The table below lists the work function and density of states near the Fermi level of 9 films that contain palladium, as calculated with rev-vdW-DF2 in CP2K 2026.2. The calculations start from structures that had already been relaxed at the PBE level.

| crystal | crystal structure | film | work function (eV) | DOS within 0.2 eV of the Fermi level (states/eV per atom) |
|---|---|---|---|---|
| PdSe2(001) | Pa-3 | 6.3 Å | 5.3 | 0.25 |
| PdPt(110) | I4_1/amd | 9.8 Å | 5.3 | 2.10 |
| PdPtSi2(010) | Pmc2_1 | 6.1 Å | 5.2 | 0.49 |
| PdSi(001) | Pnma | 12.4 Å | 4.6 | 0.48 |
| PdGe(001) | Pnma | 6.3 Å | 4.5 | 0.52 |
| Ti2Pd3(001) | Cmcm | 9.3 Å | 4.3 | 0.96 |
| LiGa2Pd(110) | Heusler | 6.6 Å | 4.3 | 0.39 |
| AuPdSn8(010) | – | 12 Å, Sn at the surface | 4.2 | 0.46 |
| Mg2ZnPd(110) | Heusler | 9.1 Å | 4.0 | 0.50 |

The values of the work function and of the density of states near the Fermi level appear largely unrelated in the present selection.